Crystals that contain strontium and their calculated formation energy and band gap

GPAW calculations at the r2SCAN level were carried out for 10 crystals that contain strontium, and the resulting formation energy and band gap are tabulated below.

\begin{tabular}{lrr}
\hline
crystal & formation energy (eV/atom) & band gap (eV) \\
\hline
Sr4Al3InSn4 (P3m1) & -0.55 & 0.00 \\
SrRuO3 (P6\_3/mmc) & -1.98 & 0.00 \\
Rb3Sr (Cu3Au type) & 0.13 & 0.00 \\
Sr3Ca5In2Bi2 (Fmm2) & -0.64 & 0.00 \\
SrPd (Cmcm) & -0.62 & 0.00 \\
Sr2AuN (Cmcm) & -0.74 & 0.00 \\
SrPd2SbAs (I4mm) & -0.81 & 0.00 \\
Ba2Sr2Si5Sn3 (Cm) & -0.42 & 0.00 \\
SrCaSn2O6 (Pmma) & -2.47 & 2.76 \\
Ba3Sr2CaO6 (P-62m) & -2.76 & 3.11 \\
\hline
\end{tabular}

The formation energy is mostly lower where the band gap is larger. Of all entries, the formation energy is highest for Rb3Sr (0.13 eV/atom) and lowest for Ba3Sr2CaO6 (-2.76 eV/atom). Averaged over the 3 crystals that contain oxygen, the formation energy is -2.40 eV/atom. For the other crystals the average is -0.52 eV/atom.